## Calculated Young's modulus and volume per atom for crystals of space group Fm-3m

Calculations with PBEsol in VASP supplied the Young's modulus and volume per atom for the 17 crystals of space group Fm-3m listed here.

\begin{tabular}{lrr}
\hline
crystal & Young's modulus (GPa) & volume per atom (Å³) \\
\hline
Cs2PtF6 & 19.3 & 20.035 \\
Ca2ZnWO6 & 140.4 & 12.017 \\
Y6AlGaC2 & 157.2 & 22.422 \\
LiPd7 & 159.4 & 14.217 \\
Ca3Al & 40.2 & 30.061 \\
Ba2HgTeO6 & 91.3 & 15.139 \\
Nb3In & 28.2 & 18.248 \\
Fe3Pd & 166.4 & 12.387 \\
CsKCd2Cl6 & 40.1 & 27.862 \\
Sc6InSnB2 & 161.8 & 19.709 \\
Sr2LuFeO6 & 192.0 & 12.489 \\
K2TaPO6 & 378.1 & 10.495 \\
Ba2CaTeO6 & 175.3 & 14.800 \\
MnNi6Sn & 223.3 & 11.661 \\
Ba2TiTaO6 & 267.6 & 13.178 \\
Ba2ZnMoO6 & 165.4 & 13.246 \\
LiPt7 & 253.2 & 14.533 \\
\hline
\end{tabular}

A larger volume per atom usually goes along with a lower Young's modulus, although the pattern is not strict. The tendency does not hold everywhere. For Ba2CaTeO6, the volume per atom is 14.800 Å³, above the 12.017 Å³ of Ca2ZnWO6, but the Young's modulus of Ba2CaTeO6, 175.3 GPa, is higher than that of Ca2ZnWO6, 140.4 GPa. The spread in volume per atom is bounded by K2TaPO6, at 10.495 Å³, and Ca3Al, at 30.061 Å³.